**Mean nearest-neighbour distance, lattice parameter c and density of states near the Fermi level of crystals of space group P4mm that contain nitrogen: calculated values**

For 8 crystals of space group P4mm that contain nitrogen, the mean nearest-neighbour distance, lattice parameter c and density of states near the Fermi level were computed with HSE06 in the unnamed plane-wave code, and the results appear in the table.

```
crystal	mean nearest-neighbour distance (Å)	c (Å)	DOS within 0.2 eV of the Fermi level (states/eV per atom)
HfTiCN	2.180	8.90	0.180
Hf2Nb2CN3	2.181	9.03	0.274
Zr2Nb2CN3	2.189	9.05	0.283
Ti2Nb2CN3	2.114	8.63	0.318
TiVCN	2.035	8.33	0.325
TiNbCN	2.136	8.66	0.347
TiMoCN	2.109	8.59	0.405
Nb2V2CN3	2.044	8.47	0.534
```

Every crystal held the same place in the ranking by mean nearest-neighbour distance as in the ranking by lattice parameter c.